Using Quantum ESPRESSO with PBE, I calculated the lattice parameter b and lattice parameter a of 6 crystals of space group Fmm2 that contain boron, as listed below.

```
crystal,b (Å),a (Å)
CoNi3B2,7.047,4.232
Mn3CoB2,7.063,4.176
Fe3CoB2,7.100,4.213
FeNi3B2,7.136,4.220
CoPd3B2,7.595,4.706
FePt3B2,7.797,4.872
```

FePt3B2 had the largest lattice parameter a in the table (4.872 Å), and Mn3CoB2 had the smallest lattice parameter a (4.176 Å). There was a general tendency for a larger lattice parameter b to go with a larger lattice parameter a. Fe3CoB2 and CoNi3B2 did not fit this. The lattice parameter b of Fe3CoB2 was larger (7.100 Å against 7.047 Å), but its lattice parameter a was smaller, 4.213 Å against 4.232 Å.